This exercise uses calculated data for 12 films with (10-10) faces. The table gives mean nearest-neighbour distance, density of states near the Fermi level, surface energy and work function, obtained with PBEsol in VASP 6.6.1.

| crystal | crystal structure | film | mean nearest-neighbour distance (Å) | DOS within 0.2 eV of the Fermi level (states/eV per atom) | surface energy (J/m²) | work function (eV) |
|---|---|---|---|---|---|---|
| ZrTi2(10-10) | P6/mmm | 12.1 Å | 2.726 | 1.44 | 2.229 | 3.60 |
| WMo2(10-10) | CdI2 type | 15.4 Å | 2.628 | 0.63 | 3.328 | 4.17 |
| CoSn(10-10) | P6/mmm | 16.6 Å | 2.529 | 0.71 | 1.420 | 4.25 |
| Mg2Sc(10-10) | P6_3/mmc | 5.5 Å | 3.092 | 1.40 | 0.917 | 3.55 |
| MnPdGe(10-10) | P-62m | 16.3 Å | 2.533 | 0.42 | 1.617 | 4.54 |
| CoRh(10-10) | R-3m | 4.5 Å | 2.421 | 1.56 | 2.596 | 4.86 |
| LaZnPd2(10-10) | P6_3/mmc | 11.4 Å | 2.668 | 0.49 | 1.590 | 3.41 |
| Sc2Al(10-10) | P6_3/mmc | 12.6 Å | 2.852 | 1.05 | 1.564 | 3.70 |
| Mn3FeTe4(10-10) | P-3m1 | 7.1 Å | 2.613 | 0.82 | 0.657 | 4.54 |
| NiS(10-10) | NiAs type | 11.8 Å | 2.303 | 0.68 | 0.643 | 5.38 |
| Os(10-10) | hcp | 11.8 Å | 2.645 | 0.88 | 3.831 | 5.25 |
| Al5Mo(10-10) | P6_322 | 8.5 Å | 2.661 | 0.51 | 2.114 | 4.17 |

Compare any two crystals in the table. In most cases, the one with the larger mean nearest-neighbour distance has the smaller work function. An example against the trend is Os(10-10) compared with CoSn(10-10). With 2.645 Å against 2.529 Å, Os(10-10) has the larger mean nearest-neighbour distance. Its work function, however, is larger: 5.25 eV against 4.25 eV. The mean nearest-neighbour distance hardly separates WMo2(10-10) from Os(10-10): 2.628 Å against 2.645 Å. The work function separates them clearly: 4.17 eV against 5.25 eV. The largest mean nearest-neighbour distance in the table belongs to Mg2Sc(10-10), at 3.092 Å. The smallest belongs to NiS(10-10), at 2.303 Å.